Calculated Fermi velocity and density of states near the Fermi level for crystals that contain niobium

This memo reports Fermi velocity and density of states near the Fermi level for 10 crystals that contain niobium. All values come from rev-vdW-DF2 calculations in CP2K 2026.2. We relax all structures with PBEsol before these calculations.

| crystal | mean Fermi velocity (×10⁵ m/s) | DOS within 0.2 eV of the Fermi level (states/eV per atom) |
|---|---|---|
| HfNbN2 (P4/mmm) | 8.784 | 0.42 |
| TaNbC2 (P4/mmm) | 8.683 | 0.33 |
| NbB2 (P6/mmm) | 8.338 | 0.34 |
| TaNbC2 (R-3m) | 7.670 | 0.33 |
| ZrNbCN (R3m) | 6.830 | 0.33 |
| NbWC (P3m1) | 6.343 | 0.36 |
| TaNbC2 (R3m) | 5.438 | 0.42 |
| TaNbRu2 (P4/mmm) | 4.012 | 0.87 |
| TiNb (Cmmm) | 3.883 | 1.62 |
| NbSiC2 (R3m) | 3.431 | 0.46 |

The mean density of states near the Fermi level is 0.37 states/eV per atom over the 6 crystals that contain carbon and 0.81 states/eV per atom over the others. The density of states near the Fermi level and the Fermi velocity mostly move in opposite directions across the table. One exception is HfNbN2 compared with ZrNbCN. Its density of states near the Fermi level is higher (0.42 states/eV per atom against 0.33 states/eV per atom), while its Fermi velocity is higher (8.784 ×10⁵ m/s against 6.830 ×10⁵ m/s).